For 13 crystals that contain germanium, we calculated effective electron mass and band gap with r2SCAN, using VASP. The results are given in the following table.

```
crystal     structure  electron mass (mₑ)  band gap (eV)
HfGeO4         P6_3mc                 0.7           5.19
HfGeO4           P312                 0.7           5.06
Y2HfGeO7           Cm                 0.6           2.81
SiGe5N8          R-3m                 0.4           2.66
HfGeSn2O8        Cmm2                 0.3           2.57
Na3AgGe2S6         P1                 0.4           1.94
SiGeSn4O8        P3m1                 1.1           1.44
K2GeBr6        P2_1/c                 0.6           1.39
ZrTi2Ge3O9     P4/mmm                 0.3           1.14
Si2Ge3Sn           Cc                 0.3           0.64
MgGeN2            R3m                 0.2           0.62
Si7Ge2Sn           Cm                 0.3           0.45
Zn2SiGeSb4         Pc                 0.2           0.30
```

The largest band gap in the table belongs to HfGeO4 (P6_3mc), at 5.19 eV, and the smallest to Zn2SiGeSb4, at 0.30 eV. When the crystals are compared pairwise, the one with the larger band gap mostly has the larger effective electron mass too. Against this trend, Y2HfGeO7 has a larger band gap than SiGeSn4O8 (2.81 eV versus 1.44 eV), and still the effective electron mass of Y2HfGeO7 is smaller: 0.6 mₑ against 1.1 mₑ. The same kind of deviation is seen between HfGeSn2O8 and K2GeBr6. The band gap of HfGeSn2O8 is larger than that of K2GeBr6 (2.57 eV and 1.39 eV), and yet the effective electron mass of HfGeSn2O8 is smaller, at 0.3 mₑ against 0.6 mₑ. Crystals that contain hafnium, of which there are 4, show a mean band gap of 3.91 eV, while the other crystals average 1.18 eV.